The table lists 9 crystals with the cubic perovskite structure with their density, band gap and lattice parameter a. All values were calculated with r2SCAN+rVV10 in VASP 6.6.1.

```
crystal  density (g/cm³)  band gap (eV)  a (Å)
MnBiO3              9.01            0.0   3.86
AlBiO3              9.00            2.1   3.74
SrGeO3              6.31            0.9   3.80
RbNbO3              5.74            1.9   4.03
CsCdF3              5.65            4.1   4.46
RbCdF3              4.94            3.9   4.41
TiGeO3              4.90            2.4   3.85
KCdF3               4.12            3.7   4.38
NaCdF3              3.87            3.2   4.36
```

At the top of the range in band gap is CsCdF3, with 4.1 eV. At the bottom is MnBiO3, with 0.0 eV. Crystals with a larger lattice parameter a mostly have a larger band gap as well. An exception to the trend: MnBiO3 has a larger lattice parameter a than AlBiO3 (3.86 Å against 3.74 Å), but a smaller band gap (0.0 eV against 2.1 eV). RbNbO3 and TiGeO3 form one more exception. The lattice parameter a is larger for RbNbO3 (4.03 Å) than for TiGeO3 (3.85 Å). The band gap, however, is smaller for RbNbO3. It is 1.9 eV, compared with 2.4 eV for TiGeO3.